Summary of Fermi velocity and density of states near the Fermi level across crystals that contain lutetium

I've put the Fermi velocity and density of states near the Fermi level of 8 crystals that contain lutetium into the table below. The figures come from revPBE calculations run in FLEUR MaX-R8.1. The structures had already been relaxed with PBEsol before any of these calculations. The mean atomic mass follows from the formula alone and needs no calculation of this kind.

```
crystal    structure  mean Fermi velocity (×10⁵ m/s)  DOS within 0.2 eV of the Fermi level (states/eV per atom)  mean atomic mass (u)
LuS        rock salt                             9.5                                                       0.41                   104
LuTlCu2      Heusler                             8.0                                                       0.30                   127
LuH2        fluorite                             7.3                                                       0.19                    59
LuInCu2      Heusler                             7.2                                                       0.33                   104
LuS      zinc blende                             6.1                                                       0.47                   104
LiLuCu2      Heusler                             5.4                                                       0.67                    77
LuS        NiAs type                             4.7                                                       0.58                   104
LuYMgOs        F-43m                             4.5                                                       0.60                   120
```

- On the whole, crystals with a higher Fermi velocity have a lower density of states near the Fermi level, though not without exceptions.
- LuS (rock salt) has a higher Fermi velocity than LuH2 (9.5 ×10⁵ m/s against 7.3 ×10⁵ m/s), but its density of states near the Fermi level, 0.41 states/eV per atom, is higher than that of LuH2, 0.19 states/eV per atom.
- The density of states near the Fermi level is highest for LiLuCu2, at 0.67 states/eV per atom, and lowest for LuH2, at 0.19 states/eV per atom.